**Calculated formation energy and band gap of crystals of space group C2/m**

This table lists the formation energy and band gap of 9 crystals of space group C2/m, calculated with r2SCAN in VASP 6.6.1. Unlike the other columns, the mean atomic mass is simply worked out from each formula.

```
crystal,formation energy (eV/atom),band gap (eV),mean atomic mass (u)
Ta2NbC3,-0.7250,0.0,81.81
Hf2TaNbC4,-0.9833,0.0,84.86
LuYO3,-3.8469,4.7,62.37
YCu3Au2O6,-1.0114,0.7,64.12
Ge3Se2S,-0.1340,0.0,67.98
LaY5Nb2O14,-3.6977,3.4,45.15
TiRuBi2O6,-1.5841,0.0,66.29
Na3TiCo2O6,-2.0510,0.4,27.56
WMoO6,-2.1468,0.6,46.97
```

Crystals with a larger band gap tend to have a lower formation energy. Not every pair fits. The band gap of YCu3Au2O6 is larger than that of Na3TiCo2O6 (0.7 eV against 0.4 eV), and still the formation energy of YCu3Au2O6 is higher (-1.0114 eV/atom against -2.0510 eV/atom).

Whether every one of these crystals can be made is not something these calculations show. A few exist only on paper.